Crystals that contain silver: density of states near the Fermi level and Fermi velocity

For 12 crystals that contain silver the calculated density of states near the Fermi level and Fermi velocity are given below. The calculations used PBEsol and were run in FLEUR. The mean atomic masses were worked out from the formulas alone.

| crystal | structure | DOS within 0.2 eV of the Fermi level (states/eV per atom) | mean atomic mass (u) | mean Fermi velocity (×10⁵ m/s) |
|---|---|---|---|---|
| AgAu3 | Cu3Au type | 0.27 | 174.7 | 10.0 |
| Ag3Au | Pmm2 | 0.25 | 130.1 | 11.4 |
| AgAuRh2 | P2/m | 1.36 | 127.7 | 3.2 |
| Ag2HgGe | F-43m | 0.42 | 122.2 | 8.5 |
| Ag2Sn | antifluorite | 0.39 | 111.5 | 11.4 |
| AgRh | P3m1 | 1.06 | 105.4 | 3.4 |
| TiCuAgW | P4mm | 0.85 | 100.8 | 3.1 |
| InAgTeS | R3m | 0.38 | 95.6 | 5.3 |
| Cu2Ag | Immm | 0.28 | 78.3 | 10.6 |
| AlCoAg2 | P3m1 | 0.65 | 75.4 | 3.9 |
| AlAgTeS | R3m | 0.22 | 73.6 | 5.5 |
| Co3Ag | Pmmm | 1.10 | 71.2 | 2.7 |

- Crystals with a higher Fermi velocity tend to have a lower density of states near the Fermi level, though not in every case.
- Ag2Sn and AlAgTeS go against this tendency. Ag2Sn has the higher Fermi velocity (11.4 ×10⁵ m/s against 5.5 ×10⁵ m/s), yet its density of states near the Fermi level is higher (0.39 states/eV per atom against 0.22 states/eV per atom).
- The highest density of states near the Fermi level in the table belongs to AgAuRh2 (1.36 states/eV per atom), the lowest to AlAgTeS (0.22 states/eV per atom).